Mean nearest-neighbour distance, Debye temperature and shear modulus of crystals of three elements from calculation

We calculated the mean nearest-neighbour distance, Debye temperature and shear modulus of 9 crystals of three elements with GFN1-xTB in tblite, and the table collects the results.

```
crystal    structure  mean nearest-neighbour distance (Å)  elastic Debye temperature (K)  shear modulus (GPa)
GeSiC2         P-4m2                                1.951                            768                123.7
In4AsP3         R-3m                                2.690                            326                 46.2
Ga3AsP2         Imm2                                2.448                            338                 35.0
AlInP2         I-42d                                2.429                            340                 30.7
GaAlAs2        I-42d                                2.438                            298                 29.1
Al3Ga4As7        R3m                                2.446                            293                 28.7
Si2GeSn         Fmm2                                2.458                            268                 22.2
In3AsP2         C222                                2.590                            230                 21.0
In5As2P3        Imm2                                2.588                            226                 20.6
```

The highest shear modulus belongs to GeSiC2, at 123.7 GPa. The lowest belongs to In5As2P3, at 20.6 GPa. Crystals with a higher Debye temperature mostly have a higher shear modulus as well. The tendency does not hold for AlInP2 and In4AsP3. Although AlInP2 has the higher Debye temperature, 340 K compared with 326 K, its shear modulus of 30.7 GPa is lower than the 46.2 GPa of In4AsP3. Averaged over the 6 crystals that contain arsenic, the shear modulus is 30.1 GPa. For the remaining crystals the mean is 58.9 GPa.